## Crystals that contain lead and their calculated band gaps

Table 1 gives calculated values of band gaps for 7 crystals that contain lead. The calculations used HSE03 and were run in VASP 6.6.1. The atomic positions and cell shapes had been optimised with rev-vdW-DF2 in advance. The mean atomic mass is not a calculated result. It follows directly from the chemical formula.

```
crystal,band gap (eV),mean atomic mass (u)
GePbO2 (P4/nmm),1.97,77.96
SnPb3O4 (I4mm),1.32,100.54
SnPb3O4 (P4mm),1.46,100.54
SrPbPI (R3m),1.89,113.17
PbS (rock salt),0.80,119.63
PbSe (CsCl type),0.00,143.09
PbSe (rock salt),0.70,143.09
```

The band gap ranges from 0.00 eV for PbSe (CsCl type) to 1.97 eV for GePbO2. Crystals with a larger band gap tend to have a lower mean atomic mass.

A counterexample is found in SrPbPI and SnPb3O4 (I4mm). With 1.89 eV against 1.32 eV, SrPbPI has the larger band gap. With 113.17 u against 100.54 u, its mean atomic mass is still higher than that of SnPb3O4 (I4mm). A mean band gap of 1.58 eV is found for the 3 crystals that contain oxygen. The other crystals give a mean of 0.85 eV.